**Calculated minimum direct gaps of crystals that contain arsenic**

The table lists the calculated minimum direct gaps of 8 crystals that contain arsenic, obtained with revPBE in Elk. Structures had previously been relaxed with PBEsol. The mean atomic mass is not a calculated result but follows from the chemical formula.

| crystal | structure | minimum direct gap (eV) | mean atomic mass (u) |
|---|---|---|---|
| In2AsP | P-4m2 | 0.2 | 83.88 |
| SrCd2As2 | P-3m1 | 0.4 | 92.46 |
| AlGa2InAs4 | P-4m2 | 0.5 | 72.62 |
| Al2SbAs | P-4m2 | 0.8 | 62.66 |
| Al4SbAs3 | Amm2 | 0.8 | 56.81 |
| Ga2AsP | P-4m2 | 1.2 | 61.34 |
| AlGa3As2P2 | P-4m2 | 1.3 | 55.99 |
| BAs | zinc blende | 3.3 | 42.87 |

The minimum direct gap broadly runs against the mean atomic mass: crystals whose mean atomic mass is higher mostly have a smaller minimum direct gap. Although the mean atomic mass of SrCd2As2 is higher than that of In2AsP (92.46 u against 83.88 u), its minimum direct gap is larger (0.4 eV against 0.2 eV). The minimum direct gap ranges from 0.2 eV for In2AsP to 3.3 eV for BAs.